## Band gap and effective hole mass of crystals of space group P-4m2 that contain oxygen

The table covers 9 crystals of space group P-4m2 that contain oxygen. Each row gives the band gap and effective hole mass as calculated with r2SCAN in the unnamed plane-wave code.

| crystal | band gap (eV) | hole mass (mₑ) |
|---|---|---|
| LaTaO4 | 2.4 | 3.6 |
| CaZnO2 | 1.7 | 3.4 |
| LuNbO4 | 1.8 | 1.5 |
| LuTaO4 | 2.5 | 1.5 |
| YTaO4 | 2.9 | 1.4 |
| ScNbO4 | 2.3 | 1.3 |
| ScTaO4 | 3.1 | 1.3 |
| TaAlO4 | 3.5 | 1.0 |
| NbBiO4 | 0.7 | 0.7 |

Of all entries, TaAlO4 has the largest band gap (3.5 eV), while the band gap of NbBiO4 is smallest (0.7 eV). For this set, knowing the band gap tells you little about the effective hole mass.